The band gap and formation energy of crystals of space group Cm

For 13 crystals of space group Cm, the table gives the band gap and formation energy as r2SCAN+rVV10 calculations in VASP 6.6.1 yield them. The mean atomic mass in the table follows from the formula and not from the calculations.

```
crystal     mean atomic mass (u)  band gap (eV)  formation energy (eV/atom)
In2B4AsN5                     35           0.00                     -0.5193
Nb4Te7Se                     112           0.00                     -0.5811
Ta4Te5S3                     121           0.00                     -0.7141
NbMoTe4                      117           0.00                     -0.4095
Ga2B4AsN5                     27           0.00                     -0.6912
NbMoSe4                       84           0.00                     -0.8612
GeSn3Pb4                     157           0.00                      0.1876
CdPbSe2                      119           0.29                     -0.5175
Sc4Te2Se3S                    70           0.50                     -1.7650
HgPbSe2                      141           0.80                     -0.3098
ZnPbSe2                      108           0.86                     -0.5391
MgPbSe2                       97           0.92                     -0.8549
Mg3GeO4                       26           2.58                     -2.4641
```

On the whole, the formation energy grows with the mean atomic mass: where the mean atomic mass is higher, the formation energy is mostly higher too. One exception involves Ta4Te5S3 and In2B4AsN5. Although Ta4Te5S3 has the higher mean atomic mass, with 121 u against 35 u, its formation energy of -0.7141 eV/atom is lower than that of In2B4AsN5, -0.5193 eV/atom. The formation energy climbs step by step as one element descends its group: ZnPbSe2 -0.5391 eV/atom, CdPbSe2 -0.5175 eV/atom, HgPbSe2 -0.3098 eV/atom.